Using VASP 6.6.1 with r2SCAN, we calculated the change in volume per atom, maximum atomic spin moment, maximum gap near the Fermi level and distance to the site's neighbours for 7 point defects in crystals that contain nickel. The table shows what came out.

| crystal | crystal structure | defect | change in volume (%) | max. spin moment of an atom (μB) | max. gap near the Fermi level (eV) | mean distance to neighbours (Å) |
|---|---|---|---|---|---|---|
| KNiPS4 | P4_2/mnm | Ba-doped, cell of 28 atoms | -0.8 | 0.41 | 0.30 | 3.31 |
| CsNiCl3 | P6_3/mmc | 16.7% Cu | 0.4 | 1.58 | 1.37 | 2.44 |
| Rb2ZnNiCl6 | P-3m1 | Cs-doped, cell of 30 atoms | 1.2 | 1.58 | 2.49 | 3.62 |
| NiMoO4 | P2/c | F-doped, cell of 24 atoms | 1.0 | 1.61 | 1.07 | 2.08 |
| Sr2NiWO6 | I4/m | Zn-doped, cell of 40 atoms | 0.6 | 1.69 | 2.28 | 2.07 |
| Ba6Ni5O15 | R32 | Co-doped, cell of 26 atoms | -0.1 | 1.72 | 0.61 | 1.91 |
| NiCO3 | R-3c | Cr-doped, cell of 40 atoms | 1.2 | 3.44 | 2.24 | 2.08 |

The largest maximum atomic spin moment belongs to Cr-doped NiCO3 (3.44 μB). The smallest maximum atomic spin moment belongs to Ba-doped KNiPS4 (0.41 μB). Crystals with a larger maximum atomic spin moment mostly have a smaller distance to the site's neighbours.

Not every pair fits. Cr-doped NiCO3 has a maximum atomic spin moment of 3.44 μB and Zn-doped Sr2NiWO6 one of 1.69 μB, so the maximum atomic spin moment of Cr-doped NiCO3 is larger, but the distance to the site's neighbours of Cr-doped NiCO3 is larger: 2.08 Å, compared with 2.07 Å for Zn-doped Sr2NiWO6. Cs-doped Rb2ZnNiCl6 and F-doped NiMoO4 have nearly the same maximum atomic spin moment (1.58 μB and 1.61 μB) but clearly different distances to the site's neighbours: 3.62 Å and 2.08 Å. If we split the table, the 4 crystals that contain oxygen come to a mean maximum atomic spin moment of 2.12 μB, compared with 1.19 μB for the others.